Table of density and volume per atom for crystals of space group P3m1

The density and volume per atom shown for these 9 crystals of space group P3m1 come from PBE calculations run in VASP. Unlike the other columns, the mean atomic mass follows directly from the formula.

| crystal | density (g/cm³) | mean atomic mass (u) | volume per atom (Å³) |
|---|---|---|---|
| Sr2Hf2W | 8.61 | 143.21 | 27.6 |
| Si2BiTe5 | 6.37 | 112.89 | 29.4 |
| Si2Sb5Se | 4.98 | 92.99 | 31.0 |
| Al2BAs3 | 3.93 | 48.26 | 20.4 |
| Al2BN3 | 3.23 | 17.80 | 9.1 |
| Al2BP3 | 2.45 | 26.28 | 17.8 |
| Al3BP4 | 2.40 | 26.96 | 18.6 |
| Li2AlH5 | 1.14 | 5.74 | 8.3 |
| LiH5 | 0.65 | 2.00 | 5.1 |

Crystals with a larger volume per atom tend to have a higher mean atomic mass, though not in every case. Si2Sb5Se runs against this: its volume per atom is larger than that of Sr2Hf2W (31.0 Å³ against 27.6 Å³), yet its mean atomic mass is lower (92.99 u against 143.21 u). Of the crystals listed, Si2Sb5Se has the largest volume per atom, at 31.0 Å³, and LiH5 the smallest, at 5.1 Å³. A mean volume per atom of 14.8 Å³ holds for the 5 crystals that contain aluminium, and one of 23.3 Å³ for the others. Down one group of the periodic table, the volume per atom rises at every step: Al2BN3 9.1 Å³, Al2BP3 17.8 Å³, Al2BAs3 20.4 Å³. Calculations with PBE usually overestimate volumes slightly, so the densities come out slightly too low.